Values of minimum direct gaps calculated for crystals of space group P6_3mc

Listed below are the minimum direct gaps of 8 crystals of space group P6_3mc, as calculated with LDA using VASP 6.6.1. The crystal structures were relaxed beforehand with r2SCAN. The mean atomic mass is not a calculated quantity. It follows directly from the chemical formula.

```
crystal,mean atomic mass (u),minimum direct gap (eV)
SiC,20.0,3.04
TiSiO4,23.3,4.03
TiSiC2,25.0,1.12
SiGeO4,27.5,4.30
Ga3InN4,47.5,1.17
ZnS,48.7,1.95
SnC,65.4,0.86
ZnPbSeS,95.9,1.08
```

Where the mean atomic mass is higher, the minimum direct gap is mostly smaller. An exception to this trend is SiGeO4: its mean atomic mass is higher than that of SiC (27.5 u vs 20.0 u), yet its minimum direct gap is larger (4.30 eV vs 3.04 eV).

A further exception is found for ZnS and TiSiC2: ZnS has the higher mean atomic mass of the two (48.7 u against 25.0 u), yet its minimum direct gap (1.95 eV) is larger than that of TiSiC2 (1.12 eV). When the crystals are divided according to whether they contain silicon, the mean minimum direct gap is 3.12 eV for the 4 that do and 1.26 eV for those that do not. With 4.30 eV, SiGeO4 has the largest minimum direct gap of all crystals in the table, whereas the minimum direct gap of SnC is smallest, at 0.86 eV.